Using LDA in VASP 6.6.1, we calculated the elastic constant C44, Young's modulus, band gap and elastic constant C12 of 11 crystals of space group P-6m2, and the results are collected in the table below.

```
crystal     C44 (GPa)  Young's modulus (GPa)  band gap (eV)  C12 (GPa)
Ba2AgAuBi2       25.2                   66.4           0.00       51.3
Y4As2S3          30.8                   86.3           0.00       65.6
Y4AsPS3          30.8                   88.2           0.00       69.2
NaNbSeS          43.9                  127.6           0.54       50.5
NaVSeS           44.7                  127.7           0.23       47.2
NaTaSeS          44.4                  131.4           0.51       48.2
YAlN2           121.7                  150.9           0.54      181.1
Au2PdPt          31.2                  152.9           0.00      192.1
TaNbC2           67.1                  339.7           0.00      193.9
WMo3N4          252.0                  600.9           0.00      248.8
TaNbN2          254.9                  607.5           0.00      234.7
```

On the whole, crystals with a higher elastic constant C12 also have a higher Young's modulus, though the rule is not strict. The trend is not without exceptions. The elastic constant C12 of Ba2AgAuBi2 is higher than that of NaVSeS, 51.3 GPa compared with 47.2 GPa, but the Young's modulus of Ba2AgAuBi2 is lower: 66.4 GPa against 127.7 GPa. Those 3 crystals that contain nitrogen come out at 221.5 GPa for the mean elastic constant C12, and the remaining crystals at 89.8 GPa.